Crystals of the Cu3Au type compared by volume per atom and density

Calculations with PBE in the unnamed plane-wave code give the volume per atom and density shown here. The set holds 13 crystals of the Cu3Au type. The calculations do not give the mean atomic mass. It follows directly from the formula.

| crystal | volume per atom (Å³) | density (g/cm³) | mean atomic mass (u) |
|---|---|---|---|
| Au3Pt | 17.317 | 18.8 | 196.5 |
| Pt3Rh | 15.240 | 18.7 | 172.0 |
| MnPt3 | 15.150 | 17.5 | 160.0 |
| Nd3Tl | 31.068 | 8.5 | 159.3 |
| La3Pb | 32.976 | 7.9 | 156.0 |
| La3Tl | 32.842 | 7.9 | 155.3 |
| AuPd3 | 15.944 | 13.4 | 129.1 |
| LaIn3 | 27.586 | 7.3 | 120.8 |
| ScIn3 | 23.379 | 6.9 | 97.4 |
| LuGa3 | 18.715 | 8.5 | 96.0 |
| AlIn3 | 25.023 | 6.2 | 92.9 |
| Fe3Ge | 12.029 | 8.3 | 60.0 |
| LiAl3 | 16.301 | 2.2 | 22.0 |

Look at mean atomic mass and density side by side. A higher mean atomic mass usually comes with a higher density. Not every crystal fits. La3Pb has a higher mean atomic mass than LuGa3 (156.0 u against 96.0 u), but a lower density (7.9 g/cm³ against 8.5 g/cm³). Although its atoms are heavier, La3Pb is less dense than LuGa3. The reason lies in the volumes. Each atom in La3Pb takes up 32.976 Å³, each in LuGa3 only 18.715 Å³. Dividing mean atomic mass by volume per atom gives the density. LaIn3 and Fe3Ge also break the pattern. LaIn3 has the higher mean atomic mass, 120.8 u against 60.0 u. Yet its density is lower: 7.3 g/cm³ against 8.3 g/cm³. Why is LaIn3 less dense than Fe3Ge? Its atoms are heavier, but they take up more room. The volume per atom is 27.586 Å³ for LaIn3 and 12.029 Å³ for Fe3Ge. Since density is mass over volume per atom, the larger volume decides it. Compare MnPt3 with Nd3Tl. Their mean atomic mass values, 160.0 u and 159.3 u, nearly match. Their density values, 17.5 g/cm³ and 8.5 g/cm³, clearly do not.